# Crystals that contain zinc: computed band gaps

I calculated the band gaps of 9 crystals that contain zinc with TASK in GPAW 26.7.0. The results are in the table. These values rest on structures relaxed with PBE. Unlike the other columns, the mean atomic mass follows directly from the formula. These results say nothing about whether every crystal here can be made, and some exist only on paper.

| crystal | band gap (eV) | mean atomic mass (u) |
|---|---|---|
| ZnHgTeSe (R3m) | 0.4 | 118 |
| Zn2TeS (P3m1) | 1.6 | 73 |
| MgZnCdO3 (Imm2) | 2.0 | 42 |
| Zn4TeSe2S (Pm) | 2.1 | 72 |
| Zn3CdTe4 (P3m1) | 2.1 | 102 |
| ZnCdSe2 (P-4m2) | 2.1 | 84 |
| Zn3CdSe4 (P3m1) | 2.2 | 78 |
| MgZnCd2Te4 (I-4) | 2.5 | 103 |
| Zn3CdS4 (P3m1) | 3.0 | 55 |

Of the crystals in the table, Zn3CdS4 has the largest band gap, 3.0 eV, and ZnHgTeSe the smallest band gap, 0.4 eV. Sorting by mean atomic mass does not sort the band gap in any recognizable way.